For 6 crystals that contain vanadium, the table gives the shear modulus, elastic constant C44, transverse speed of sound and elastic constant C11 as calculated with PBEsol in the unnamed plane-wave code.

```
crystal               shear modulus (GPa)  C44 (GPa)  transverse speed of sound (km/s)  C11 (GPa)
HfV3C4 (Pm-3m)                        204        178                             4.997      622.6
ZrVN2 (P4/mmm)                        156        120                             4.788      470.9
V2W (cubic Laves)                     100         96                             2.962      393.4
V3CdN (Pm-3m)                          51         59                             2.619      268.3
V6GeSn (Pm-3)                          48         41                             2.538      266.8
VFeBi (half-Heusler)                   29         12                             1.664      266.3
```

The elastic constant C11 ranges from 266.3 GPa for VFeBi to 622.6 GPa for HfV3C4. The order by the elastic constant C44 and the order by the elastic constant C11 are identical.